# Computed values for crystals of space group P-42m: maximum zone-centre phonon frequency without LO shift and elastic constant C13

The table below lists the calculated maximum zone-centre phonon frequency without LO shift and elastic constant C13 of 9 crystals of space group P-42m, obtained with PET-OMat-S in UPET.

| crystal | max. phonon at Γ, no LO shift (cm⁻¹) | C13 (GPa) |
|---|---|---|
| In4SbAs2P | 267.5 | 35.43 |
| B4As2PN | 832.2 | 84.21 |
| NaLi2CuMoSe4 | 344.1 | 18.88 |
| Al5Ga2InN8 | 771.9 | 131.78 |
| GeSnC14 | 1163.5 | 151.90 |
| Al5In3Au4 | 276.8 | 66.95 |
| Cd3Cu3P4 | 307.1 | 54.97 |
| YAl2InN4 | 648.1 | 119.57 |
| In4As2PN | 393.8 | 47.99 |

The elastic constant C13 and the maximum zone-centre phonon frequency without LO shift tend to rise together, with a higher elastic constant C13 generally accompanied by a higher maximum zone-centre phonon frequency without LO shift. Still, there are departures from the trend, such as Al5In3Au4 and NaLi2CuMoSe4. Here Al5In3Au4 has the higher elastic constant C13, at 66.95 GPa against 18.88 GPa, while its maximum zone-centre phonon frequency without LO shift is lower, at 276.8 cm⁻¹ against 344.1 cm⁻¹. The elastic constant C13 spans from 18.88 GPa for NaLi2CuMoSe4 up to 151.90 GPa for GeSnC14. Whether each of these crystals can be made is not something calculations like these reveal. Some of them exist only on paper.